Each of the 9 crystals that contain indium below is given with its c-axis product of resistivity and mean free path and minimum optical phonon frequency. These were calculated with PBEsol in the unnamed code.

| crystal | structure | c-axis product of resistivity and mean free path (×10⁻¹⁶ Ω m²) | min. optical phonon at Γ (cm⁻¹) |
|---|---|---|---|
| In2Ni | P4/mmm | 8.62 | 78 |
| In4AuPd | P4/mmm | 11.24 | 67 |
| InNiAu2 | I-4m2 | 7.64 | 91 |
| InPd | WC type | 8.51 | 120 |
| In3Ag2 | P-3m1 | 9.55 | 53 |
| In2CuAg | P3m1 | 9.91 | 38 |
| LaInGe | P6_3/mmc | 40.29 | -53 |
| InAgAu2Sb | P3m1 | 14.05 | 63 |
| InAg | WC type | 11.58 | 77 |

Most pairs of crystals follow one pattern. The one with the higher minimum optical phonon frequency has the smaller c-axis product of resistivity and mean free path. This does not hold for InAg and In3Ag2. InAg has the higher minimum optical phonon frequency of the two, 77 cm⁻¹ against 53 cm⁻¹. Its c-axis product of resistivity and mean free path of 11.58 ×10⁻¹⁶ Ω m² is larger than the 9.55 ×10⁻¹⁶ Ω m² of In3Ag2. InAgAu2Sb and In2CuAg likewise do not follow the tendency. With 63 cm⁻¹, the minimum optical phonon frequency of InAgAu2Sb is higher than the 38 cm⁻¹ of In2CuAg. Its c-axis product of resistivity and mean free path of 14.05 ×10⁻¹⁶ Ω m² is nonetheless larger than 9.91 ×10⁻¹⁶ Ω m². Negative frequencies in the table stand for imaginary ones. An imaginary frequency means the structure is not stable in this form.